### Computed defect formation energy and maximum gap near the Fermi level for point defects in crystals that contain sulfur

Listed below are the defect formation energy and maximum gap near the Fermi level of 9 point defects in crystals that contain sulfur, as calculated with optB88-vdW in CP2K.

| crystal | crystal structure | defect | defect formation energy (eV) | max. gap near the Fermi level (eV) |
|---|---|---|---|---|
| Zn2SeS | R3m | Se vacancy (site 1 of 2), cell of 31 atoms | 3.3 | 1.4 |
| Li3NbTe2S2 | Cmm2 | S-on-Te antisite, cell of 32 atoms | −1.2 | 1.2 |
| BiSCl | Pnma | Bi interstitial, cell of 25 atoms | 2.0 | 1.1 |
| Pb3Se2S | Immm | S interstitial, cell of 31 atoms | 0.8 | 0.5 |
| SnS2 | P6_3mc | S vacancy (site 1 of 2), cell of 23 atoms | 1.5 | 0.5 |
| W2Te2SeS | P3m1 | H interstitial, cell of 25 atoms | 0.9 | 0.5 |
| WS2 | P6_3/mmc | S vacancy, cell of 23 atoms | 3.5 | 0.4 |
| PtSnS4 | P-3m1 | S vacancy (next to 3 Pt), cell of 23 atoms | 2.4 | 0.3 |
| Sb4Te2Se3S | Cm | Te-on-Se antisite (site 1 of 3), cell of 30 atoms | 0.3 | 0.2 |

As far as this table goes, defect formation energy does not follow maximum gap near the Fermi level in any clear way. Of all entries, the Se vacancy in Zn2SeS has the largest maximum gap near the Fermi level (1.4 eV) and the Te-on-Se antisite in Sb4Te2Se3S the smallest (0.2 eV).

For the defects, which are all neutral, energies are given relative to the pure elements as the source and sink of atoms.